## Computed values of work function and mean nearest-neighbour distance, films that contain nitrogen

This table holds the calculated work function and mean nearest-neighbour distance of 11 films that contain nitrogen. The calculations were done in Quantum ESPRESSO 7.5 at the PBEsol level.

```
crystal,crystal structure,film,work function (eV),mean nearest-neighbour distance (Å)
Ti2N(110),I4_1/amd,4.4 Å,3.33,1.9534
Nb2CN(100),Imm2,6.0 Å,4.05,2.0705
TaN(10-10),P-62m,16.4 Å,4.44,2.0726
NbMoN2(11-20),P-6m2,8.8 Å,4.17,2.0850
WMo2N3(11-20),P-6m2,8.5 Å,4.45,2.0981
Zr2Ti2NbN5(010),Immm,6.6 Å,2.65,2.1127
ZrNb3C2N2(11-20),P3m1,7.7 Å,3.90,2.1132
Zr2VCN2(010),Imm2,9.0 Å,3.02,2.1157
TaNbN2(010),Pmm2,13.2 Å,4.35,2.1639
ZrHf4N5(010),Immm,4.5 Å,2.90,2.2064
Ta2Nb2PN3(10-10),–,"10 Å, P at the surface",4.97,2.2180
```

Looking at the work function column, the values range from 2.65 eV for Zr2Ti2NbN5(010) up to 4.97 eV for Ta2Nb2PN3(10-10). If you sort the crystals by work function, the mean nearest-neighbour distance does not rise or fall in any clear pattern.